### Crystals that contain carbon compared by refractive index at 193 nm, onset of strong absorption and refractive index at 589 nm

VASP calculations at the r2SCAN+D3(BJ) level gave the refractive index at 193 nm, onset of strong absorption and refractive index at 589 nm of the 6 crystals that contain carbon listed here.

| crystal | structure | refractive index at 193 nm | onset of absorption above 10 per μm (eV) | refractive index at 589 nm |
|---|---|---|---|---|
| Se2C | Cmce | 1.34 | 2.57 | 2.9 |
| CO2 | Cmce | 1.77 | 8.41 | 1.6 |
| CdCN2 | R-3m | 1.98 | 4.41 | 2.1 |
| ZnCN2 | R-3m | 2.00 | 4.48 | 2.3 |
| ZnCdC2N4 | R-3m | 2.01 | 4.44 | 2.2 |
| Te2C | Cmce | 2.10 | 1.37 | 3.1 |

Where the refractive index at 589 nm is higher, the onset of strong absorption is mostly lower. One exception: ZnCN2 has a higher refractive index at 589 nm than CdCN2 (2.3 against 2.1), while its onset of strong absorption is higher (4.48 eV against 4.41 eV).